### The minimum direct gaps of crystals of two elements

The table lists the minimum direct gaps of 11 crystals of two elements, calculated with optB86b-vdW in VASP 6.6.1. All structures used here had previously been relaxed with PBEsol. No calculation is needed for the mean atomic mass, which follows from the formula.

| crystal | structure | mean atomic mass (u) | minimum direct gap (eV) |
|---|---|---|---|
| PbCl2 | Pnma | 92.7 | 3.970 |
| Ga2Se3 | Cc | 75.3 | 1.045 |
| Sr3As2 | Fdd2 | 82.5 | 0.924 |
| Sr3As2 | R-3c | 82.5 | 0.873 |
| CdTe | wurtzite | 120.0 | 0.723 |
| GeTe | R3m | 100.1 | 0.516 |
| ZrO2 | P4_2/nmc | 41.1 | 4.206 |
| CaBr2 | Pnnm | 66.6 | 4.553 |
| SnO2 | Pbcn | 50.2 | 1.345 |
| ZrO2 | rutile | 41.1 | 3.680 |
| CoSb3 | Im-3 | 106.1 | 0.230 |

The minimum direct gap of CaBr2, 4.553 eV, is the largest in the table, and that of CoSb3, 0.230 eV, is the smallest. On the whole, the minimum direct gap falls as the mean atomic mass rises, though not in every case. A counterexample is PbCl2, whose mean atomic mass of 92.7 u is higher than the 75.3 u of Ga2Se3, while its minimum direct gap, 3.970 eV, is larger than the 1.045 eV found for Ga2Se3. Averaged over the 3 crystals that contain oxygen, the minimum direct gap is 3.077 eV, against 1.604 eV for the rest.